A worked example: surface energy and band gap in films with (010) faces that contain selenium

Each row of the table is one of 7 films with (010) faces that contain selenium, and the columns give the surface energy and band gap. These values were obtained by calculation with LDA in CP2K.

| crystal | crystal structure | film | surface energy (J/m²) | band gap (eV) |
|---|---|---|---|---|
| Cu2GeSe3(010) | Imm2 | 5.8 Å | 0.497 | 0.0 |
| Sn3Te2Se(010) | C2/m | 6.6 Å | 0.577 | 0.0 |
| Sc2GeTe3Se(010) | Imm2 | 8.7 Å | 0.464 | 0.2 |
| Ge3TeSeS(010) | Cm | 7.9 Å | 0.417 | 0.8 |
| Zn3Hg2SeS4(010) | Imm2 | 5.9 Å | 0.534 | 1.1 |
| ZnCdSe2(010) | Pmc2_1 | 14.4 Å | 0.431 | 1.2 |
| SnPb4Se5(010) | R-3m | 4.3 Å | 0.344 | 1.2 |

A crystal with a higher surface energy will, more often than not, have a smaller band gap. The trend breaks for Zn3Hg2SeS4(010) and Sc2GeTe3Se(010): Zn3Hg2SeS4(010) has a higher surface energy (0.534 J/m², against 0.464 J/m² for Sc2GeTe3Se(010)), but the band gap of Zn3Hg2SeS4(010) is larger, at 1.1 eV against 0.2 eV. Splitting the table helps here. Crystals that contain germanium, 3 in all, average 0.3 eV in band gap, and the rest average 0.9 eV.